# Calculated gap between filled and empty levels, outward shift of the neighbours and maximum shift of a host atom of point defects in crystals that contain germanium

Calculated values of the gap between filled and empty levels, outward shift of the neighbours and maximum shift of a host atom are reported here for 10 point defects in crystals that contain germanium. All calculations used PBEsol as implemented in VASP.

```
crystal    crystal structure                                              defect  gap between filled and empty levels (eV)  mean outward shift of neighbours (Å)  max. shift of a host atom (Å)
Si2GeN4                 Imma          Si vacancy (6-fold site), cell of 27 atoms                                     0.000                                 0.184                            0.3
SiGeO4                    Pc                 Si-on-Ge antisite, cell of 24 atoms                                     4.603                                −0.122                            0.2
SiGe2                   Imm2  Si-on-Ge antisite (next to 4 Ge), cell of 30 atoms                                     0.514                                −0.043                            0.0
SiGe                    P3m1   Ge-on-Si antisite (site 3 of 4), cell of 32 atoms                                     0.160                                 0.034                            0.0
ZnGeN2                  P3m1                 Zn-on-Ge antisite, cell of 36 atoms                                     0.000                                 0.123                            0.1
Zr2SiGeO8                I-4          Zr vacancy (site 2 of 2), cell of 23 atoms                                     0.000                                 0.202                            0.5
K3AuGe4                 Pmmn          Ge vacancy (site 2 of 2), cell of 31 atoms                                     0.194                                −0.041                            0.5
MgZnGe2O6                 R3   Zn-on-Ge antisite (site 2 of 2), cell of 40 atoms                                     0.178                                 0.096                            0.1
Si5GeN8                   Pm           N vacancy (site 5 of 8), cell of 27 atoms                                     0.000                                −0.092                            0.2
HfZn2GeO6                 R3          Zn vacancy (site 2 of 2), cell of 39 atoms                                     0.000                                 0.158                            0.2
```

A larger gap between filled and empty levels is, for the most part, accompanied by a smaller outward shift of the neighbours. The Zn-on-Ge antisite in MgZnGe2O6 and the N vacancy in Si5GeN8 run against this tendency. The gap between filled and empty levels of the Zn-on-Ge antisite in MgZnGe2O6 is larger (0.178 eV against 0.000 eV), yet its outward shift of the neighbours is larger (0.096 Å against −0.092 Å).